**Table of ionisation energy and band gap for films that contain germanium**

Here is what I got for 19 films that contain germanium. The table lists their ionisation energy and band gap, all calculated with r2SCAN in GPAW.

| crystal | crystal structure | film | ionisation energy (eV) | band gap (eV) |
|---|---|---|---|---|
| SiGeO4(100) | P2_1 | 4.3 Å | 8.74 | 4.9 |
| GeO2(110) | I-42d | 9.0 Å | 8.48 | 2.9 |
| ZrSiGe2O8(010) | Cmmm | 9.6 Å | 7.16 | 2.4 |
| TiGeO4(001) | P2_1/c | 7.4 Å | 6.95 | 2.3 |
| Si2Ge2Cl(0001) | – | 13 Å, H-capped, Cl at the surface | 6.14 | 0.7 |
| CsGeCl3(11-20) | R3m | 11.6 Å | 5.91 | 3.1 |
| CdCu2GeSe4(100) | I-42m | 14.3 Å | 5.76 | 0.8 |
| ZnGeN2(11-20) | R3m | 6.4 Å | 5.72 | 1.0 |
| CdGeAs2(110) | I-42d | 4.3 Å | 5.54 | 1.1 |
| ZnCu2GeSe2S2(010) | Pmn2_1 | 13.2 Å | 5.01 | 0.9 |
| Ge2SnTe2Se(11-20) | P3m1 | 4.2 Å | 5.00 | 1.1 |
| Ge6TeSe5(010) | Cm | 17.8 Å | 4.98 | 0.8 |
| SiGe(10-10) | wurtzite | 6.8 Å, H-capped | 4.67 | 1.3 |
| SiGe3(010) | Imm2 | 6.5 Å, H-capped | 4.67 | 1.1 |
| GeSn(100) | Pmna | 8.6 Å, H-capped | 4.60 | 0.9 |
| Si3Ge(010) | Pmc2_1 | 20.1 Å, H-capped | 4.45 | 0.8 |
| SiGe5(010) | Imm2 | 18.2 Å, H-capped | 4.44 | 0.9 |
| Si2Ge3Sn(010) | Imm2 | 18.2 Å, H-capped | 4.23 | 0.7 |
| Si2GeSnC2(100) | I-4m2 | 3.5 Å | 4.08 | 0.5 |

Of all the entries, SiGeO4(100) comes out with the largest band gap (4.9 eV), while the smallest band gap belongs to Si2GeSnC2(100) (0.5 eV). Crystals with a larger band gap mostly have a higher ionisation energy as well, though not in every case. It doesn't hold for every pair. For SiGe(10-10) I get a band gap of 1.3 eV and an ionisation energy of 4.67 eV, for Si2Ge2Cl(0001) a band gap of 0.7 eV and an ionisation energy of 6.14 eV, so SiGe(10-10) has the larger band gap but its ionisation energy is lower. I also see this with SiGe3(010) compared to CdCu2GeSe4(100). The band gap of SiGe3(010) is larger, 1.1 eV against 0.8 eV, while its ionisation energy is lower, 4.67 eV against 5.76 eV. The mean band gap is 3.1 eV among the 4 crystals that contain oxygen, against 1.0 eV among those that don't.